Calculated distance to the site's neighbours and change in volume per atom of point defects in crystals that contain yttrium

This table gives the distance to the site's neighbours and change in volume per atom of 6 point defects in crystals that contain yttrium. The figures were calculated, using rSCAN within VASP.

```
crystal    crystal structure                      defect  mean distance to neighbours (Å)  change in volume (%)
Y2Sc2InN5             I4/mmm                       20% C                             2.36                 2.152
LaY                     P3m1                     12.5% K                             3.77                 2.133
YSb                rock salt  Sr-doped, cell of 32 atoms                             3.20                 1.356
YSc3In3N7                R3m                     4.76% O                             2.40                -0.085
Y2Sc3N5               I4/mmm                       20% O                             2.31                -0.876
LiYZrHf                 P3m1                      25% Ta                             3.15                -2.085
```

Sorting the crystals by distance to the site's neighbours does not bring any clear order to the change in volume per atom. Compare Sr-doped YSb and LiYZrHf with 25% Ta: their distances to the site's neighbours are almost equal, at 3.20 Å and 3.15 Å, whereas their changes in volume per atom differ markedly, at 1.356 % and -2.085 %.